The band gap and effective electron mass of 14 crystals that contain oxygen, calculated at the LDA level with FLEUR, are listed in the table. All calculations were carried out on structures previously relaxed with rev-vdW-DF2. Calculated with LDA, band gaps typically fall below the measured values.

| crystal | band gap (eV) | electron mass (mₑ) |
|---|---|---|
| InPO3 (R3m) | 0.791 | 0.17 |
| PbO (P4/nmm) | 1.247 | 0.32 |
| ZnSnO2 (P4mm) | 1.468 | 0.34 |
| CdSn3O4 (Cm) | 0.826 | 0.38 |
| BaO (P4/nmm) | 3.251 | 0.40 |
| SrSnO2 (P4mm) | 1.079 | 0.41 |
| AgPO3 (R3m) | 1.038 | 0.42 |
| ZnGeO2 (P4/nmm) | 1.151 | 0.49 |
| MgPbO2 (P4mm) | 1.752 | 0.58 |
| MgGe2SnO4 (I4mm) | 0.880 | 0.63 |
| CdPbO2 (P4mm) | 1.383 | 0.68 |
| BaSnO2 (P4/nmm) | 1.664 | 0.88 |
| ZnGeO2 (P4mm) | 1.505 | 0.94 |
| CdSn3O4 (P4mm) | 0.458 | 0.95 |

The largest band gap is found for BaO (3.251 eV), the smallest for CdSn3O4 (P4mm) (0.458 eV). The effective electron masses are not ordered in any evident manner by the band gaps.